The table lists the defect formation energy, maximum shift of a host atom and gap between filled and empty levels of 6 selenium interstitials, calculated with LDA in CP2K 2026.2.

| crystal | crystal structure | defect | defect formation energy (eV) | max. shift of a host atom (Å) | gap between filled and empty levels (eV) |
|---|---|---|---|---|---|
| SnSeS | I4_1md | Se interstitial, cell of 25 atoms | 1.2 | 0.989 | 0.00 |
| Sn2SeS3 | C2/m | Se interstitial, cell of 25 atoms | 1.7 | 1.999 | 0.00 |
| Se | P3_121 | Se interstitial, cell of 28 atoms | 2.3 | 1.133 | 0.17 |
| Cd2TeSe | P-4m2 | Se interstitial, +2% biaxial strain in the (001) plane, cell of 33 atoms | 0.8 | 1.238 | 0.52 |
| Zn2TeSe | R3m | Se interstitial, +0.5% biaxial strain in the (0001) plane, cell of 29 atoms | 1.5 | 1.300 | 0.88 |
| SiSe2 | Ibam | Se interstitial, cell of 49 atoms | 1.3 | 1.175 | 1.37 |

Compared across the table, defect formation energy and gap between filled and empty levels follow no evident pattern. All defects are treated as neutral. Their energies are given for exchange of atoms with the pure elements.